Listed are 7 crystals of space group P4/mmm with their effective electron mass, band gap and effective hole mass, all computed at the PW91 level in SIESTA 5.4.2. Before these calculations, each structure was relaxed with PBEsol.

| crystal | electron mass (mₑ) | band gap (eV) | hole mass (mₑ) |
|---|---|---|---|
| Ca4AsPO | 0.27 | 1.240 | 0.364 |
| Li4BrCl3 | 0.43 | 3.428 | 0.671 |
| BaZrAl2O6 | 0.59 | 1.701 | 0.805 |
| Na4BrCl3 | 0.35 | 3.196 | 0.874 |
| BaZrGa2O6 | 0.60 | 1.577 | 1.106 |
| Ba2ScTaO6 | 0.43 | 1.064 | 1.624 |
| HfSnPb2O6 | 0.29 | 2.407 | 1.676 |

The effective hole mass shows no clear dependence on the band gap in these data. Crystals that contain barium (3 in the table) average 1.447 eV in band gap, the remaining ones 2.568 eV. Of these crystals, Li4BrCl3 has the largest band gap, at 3.428 eV, and Ba2ScTaO6 the smallest band gap, at 1.064 eV.